## Densities of states near the Fermi level for a set of crystals of space group P3m1

The densities of states near the Fermi level of 9 crystals of space group P3m1 were calculated with ABINIT at the LDA level and are collected in the table. Relaxation of the structures had been done with PBEsol ahead of these runs. The mean atomic mass follows from the formula alone and needs no calculation.

| crystal | mean atomic mass (u) | DOS within 0.2 eV of the Fermi level (states/eV per atom) |
|---|---|---|
| SiSn2Pb | 118.18 | 0.18 |
| NbWCN | 75.69 | 0.25 |
| SiSn2C | 69.38 | 0.35 |
| NbMoN2 | 54.22 | 0.60 |
| NbMoCN | 53.72 | 0.30 |
| W2Si3C5 | 51.20 | 0.35 |
| NbCrCN | 42.73 | 0.49 |
| Al2GaAsN2 | 37.77 | 0.19 |
| Mo2Si3C5 | 33.62 | 0.34 |

Knowing the density of states near the Fermi level of a crystal here says little about its mean atomic mass. NbMoN2 has the highest density of states near the Fermi level in the table (0.60 states/eV per atom), and SiSn2Pb the lowest density of states near the Fermi level (0.18 states/eV per atom).

The density of states near the Fermi level decreases step by step along NbCrCN 0.49 states/eV per atom, NbMoCN 0.30 states/eV per atom, NbWCN 0.25 states/eV per atom, in which only one element changes down its group. Of the crystals listed, 4 contain niobium. Their mean density of states near the Fermi level is 0.41 states/eV per atom, compared with 0.28 states/eV per atom for the rest.